We calculated the Young's modulus, elastic constant C44 and lattice parameter a for 11 crystals with the half-Heusler structure, using SevenNet-0 in SevenNet, and collected the results in the table that follows. The mean atomic mass is just the formula worked out, not something the calculations produce.

| crystal | mean atomic mass (u) | Young's modulus (GPa) | C44 (GPa) | a (Å) |
|---|---|---|---|---|
| TiAlCu | 46 | 87 | 29 | 5.81 |
| CoMoSi | 61 | 71 | 16 | 5.53 |
| TiNiSn | 75 | 96 | 28 | 5.95 |
| ScNiSb | 75 | 85 | 30 | 6.12 |
| TiFeSb | 75 | 130 | 44 | 5.91 |
| KInPd | 87 | 29 | 6 | 6.95 |
| HfCoSi | 89 | 153 | 48 | 5.77 |
| CoPtSi | 94 | 120 | 47 | 5.53 |
| KInIr | 115 | 55 | 17 | 6.82 |
| ErAgSn | 131 | 51 | 21 | 6.73 |
| LuHgSn | 165 | 11 | 7 | 6.85 |

If you run down the column, HfCoSi has the highest elastic constant C44 at 48 GPa, and KInPd has the lowest at 6 GPa. Looking across the table, a higher Young's modulus tends to come with a higher elastic constant C44.

The tendency does not hold for every pair. CoMoSi has the higher Young's modulus (71 GPa against 51 GPa for ErAgSn), yet its elastic constant C44 of 16 GPa is lower than that of ErAgSn, at 21 GPa. Another exception shows up when you put TiNiSn next to ScNiSb. The Young's modulus of TiNiSn is higher, 96 GPa to 85 GPa, while its elastic constant C44 is lower, 28 GPa to 30 GPa. Averaged over the 3 crystals that contain silicon, the elastic constant C44 is 37 GPa. For the remaining ones it is 23 GPa.